Crystals that contain mercury: density and volume per atom

The density and volume per atom listed here for 10 crystals that contain mercury are calculated values. We obtained them with PBE in the unnamed code. The mean atomic mass is included for reference. It follows from the formula and involves no calculation of the crystal.

```
crystal             mean atomic mass (u)  density (g/cm³)  volume per atom (Å³)
Cs2HgPdI5Cl (Fmm2)                124.28              4.8                  42.9
Rb2HgPdI6 (I4/mmm)                123.93              4.7                  43.6
Zn4CoCuHg4 (Cmm2)                 118.64              9.5                  20.7
SrCaHgSn (I-4m2)                  111.75              6.0                  30.9
Cd4Hg2Se5S (Cm)                   106.48              6.0                  29.4
CdHg2S3 (Cmc2_1)                  101.63              6.3                  26.6
ZnHgS2 (Cm)                        82.52              5.9                  23.3
Mg4Hg3O7 (R-3m)                    57.93              8.2                  11.8
CaMg2HgS4 (R3m)                    52.19              4.3                  20.2
MgHgH3F (Amm2)                     41.15              5.4                  12.6
```

The volume per atom ranges from 11.8 Å³ for Mg4Hg3O7 to 43.6 Å³ for Rb2HgPdI6. Across the table, a higher mean atomic mass tends to go with a larger volume per atom.

Zn4CoCuHg4 and Cd4Hg2Se5S go against this tendency. Zn4CoCuHg4 has the higher mean atomic mass of the two (118.64 u against 106.48 u), yet its volume per atom (20.7 Å³) is smaller than that of Cd4Hg2Se5S (29.4 Å³). Of the crystals in the table, 3 contain magnesium. Their volume per atom averages 14.9 Å³, while the other crystals average 31.1 Å³.